The table below lists the Grüneisen parameter, entropy at 298 K and Debye temperature of 17 crystals that contain ruthenium, calculated with PET-OMAD-S in UPET 0.3.1.

| crystal | structure | Grüneisen parameter at 300 K | entropy at 298 K (J/(K·mol of atoms)) | elastic Debye temperature (K) |
|---|---|---|---|---|
| Al8Ru3Os | Immm | 1.697 | 22.9 | 542.5 |
| IrRu2 | CdI2 type | 2.384 | 31.2 | 525.8 |
| Al3Ru4Si | Im-3m | 2.002 | 24.7 | 518.3 |
| Al8RuOs3 | Immm | 1.686 | 23.4 | 494.9 |
| NbAlRu2 | P4/mmm | 1.728 | 26.5 | 480.8 |
| YRu3B2 | P6/mmm | 1.976 | 25.7 | 469.9 |
| TiAlIrRu | F-43m | 1.752 | 25.8 | 463.2 |
| IrRu | WC type | 2.442 | 30.3 | 457.8 |
| TiRu6W | P4/mmm | 2.442 | 32.8 | 436.7 |
| NiRu2Mo | P-6m2 | 2.210 | 31.3 | 435.2 |
| PtRu2 | CdI2 type | 2.304 | 32.1 | 432.5 |
| SrCaRu4P4 | Cmmm | 0.732 | 26.9 | 403.7 |
| LaYRu4Si4 | Cmmm | 1.122 | 27.3 | 398.7 |
| ScZr3Ru4 | Im-3m | 1.681 | 30.4 | 387.5 |
| CuRu | WC type | 1.927 | 33.3 | 371.5 |
| AlCuRu | half-Heusler | 2.077 | 32.7 | 221.7 |
| ZrRuSb | half-Heusler | 1.640 | 37.8 | 210.6 |

As a rule, though not without exceptions, a higher entropy at 298 K goes together with a lower Debye temperature in this table. Compare IrRu2 with TiAlIrRu. The entropy at 298 K is 31.2 J/(K·mol of atoms) for IrRu2 and 25.8 J/(K·mol of atoms) for TiAlIrRu, so it is higher for IrRu2, yet the Debye temperature of IrRu2, 525.8 K, is higher than the 463.2 K of TiAlIrRu. At the upper end of the Debye temperature values is Al8Ru3Os with 542.5 K. At the lower end is ZrRuSb with 210.6 K.